# Table of crystals of space group P3m1: volume per atom, density of states near the Fermi level and density

Calculated volume per atom, density of states near the Fermi level and density are given for 16 crystals of space group P3m1. The calculations were done with r2SCAN+SOC in the unnamed code. The mean atomic mass was not calculated here. It is given by the chemical formula alone.

| crystal | volume per atom (Å³) | DOS within 0.2 eV of the Fermi level (states/eV per atom) | mean atomic mass (u) | density (g/cm³) |
|---|---|---|---|---|
| ZrMo2CN2 | 10.9 | 0.482 | 53.9 | 8.2 |
| AlWN2 | 11.1 | 0.640 | 59.7 | 9.0 |
| Ta2V2CN | 12.2 | 0.423 | 81.6 | 11.1 |
| V3Al2WC2 | 12.2 | 0.531 | 51.8 | 7.1 |
| TiWC | 12.5 | 0.230 | 81.2 | 10.8 |
| Ti3VAl2N2 | 12.7 | 0.525 | 34.6 | 4.5 |
| Ti2Ta2CN | 13.1 | 0.603 | 80.6 | 10.2 |
| Ti3TaAl2N2 | 13.2 | 0.408 | 50.8 | 6.4 |
| Ti3NbAl2N2 | 13.3 | 0.443 | 39.8 | 5.0 |
| Ti2AlCu | 15.4 | 0.527 | 46.6 | 5.0 |
| InAu2PdSb | 21.6 | 0.406 | 147.4 | 11.4 |
| Ge3Sn2C | 22.4 | 0.082 | 77.9 | 5.8 |
| PdTeSe | 22.6 | 0.411 | 104.3 | 7.7 |
| Ga3SbAsP | 23.9 | 0.013 | 72.8 | 5.1 |
| PtTeSe | 23.9 | 0.271 | 133.9 | 9.3 |
| Al2InBiAs2 | 27.5 | 0.143 | 87.9 | 5.3 |

On the whole, the volume per atom is smaller in crystals whose density of states near the Fermi level is higher. The trend is not without exceptions. One exception is Ti2AlCu compared with TiWC: Ti2AlCu has the higher density of states near the Fermi level of the two (0.527 states/eV per atom against 0.230 states/eV per atom), yet its volume per atom is larger (15.4 Å³ against 12.5 Å³). The density of states near the Fermi level is almost equal for Ti3TaAl2N2 (0.408 states/eV per atom) and PdTeSe (0.411 states/eV per atom). The volume per atom, however, is 13.2 Å³ for Ti3TaAl2N2 and 22.6 Å³ for PdTeSe. The crystals that contain nitrogen number 7. A mean density of states near the Fermi level of 0.503 states/eV per atom is found for them, against 0.290 states/eV per atom for the rest. For Ti3VAl2N2 0.525 states/eV per atom, Ti3NbAl2N2 0.443 states/eV per atom, Ti3TaAl2N2 0.408 states/eV per atom, a single element moves down its group. Each step lowers the density of states near the Fermi level.